Distance to the site's neighbours and change in volume per atom of point defects in crystals that contain phosphorus

For each of 12 point defects in crystals that contain phosphorus, distance to the site's neighbours and change in volume per atom are given. These were obtained with r2SCAN+D3(BJ)-ATM, run in the unnamed plane-wave code.

| crystal | crystal structure | defect | mean distance to neighbours (Å) | change in volume (%) |
|---|---|---|---|---|
| Al2GaAs2P | Cm | 25% Te | 2.69 | 2.9 |
| Ca3Zn2Cu2P4 | P-3m1 | Ge-doped, cell of 33 atoms | 2.37 | 1.2 |
| Ga5As4P | Cm | Se-doped, cell of 50 atoms | 2.55 | 1.1 |
| Sr2ZnBiP | P2_1/m | Sb-doped, cell of 30 atoms | 2.65 | -0.5 |
| CaCdGeP2 | P6_3mc | Sr-doped, cell of 40 atoms | 3.00 | 0.9 |
| Ta4As3P | C2 | 25% Ge | 2.62 | 0.7 |
| Nb4P3C | P3m1 | 5.56% S | 2.64 | 0.3 |
| GaInAsP | Cm | 11.1% Si | 2.48 | 0.3 |
| AlGaInP3 | C222_1 | Sn-doped, cell of 24 atoms | 2.56 | 2.2 |
| In6As5P | P3m1 | Se-doped, cell of 48 atoms | 2.74 | 0.9 |
| ZnSnP2 | I-42d | 10% Te | 2.80 | 2.6 |
| RuPSe | P2_1/c | 12.5% Te | 2.53 | 3.4 |

The change in volume per atom and the distance to the site's neighbours vary independently of each other in this set, as far as can be seen. The largest change in volume per atom is found for RuPSe with 12.5% Te (3.4 %), the smallest for Sb-doped Sr2ZnBiP (-0.5 %).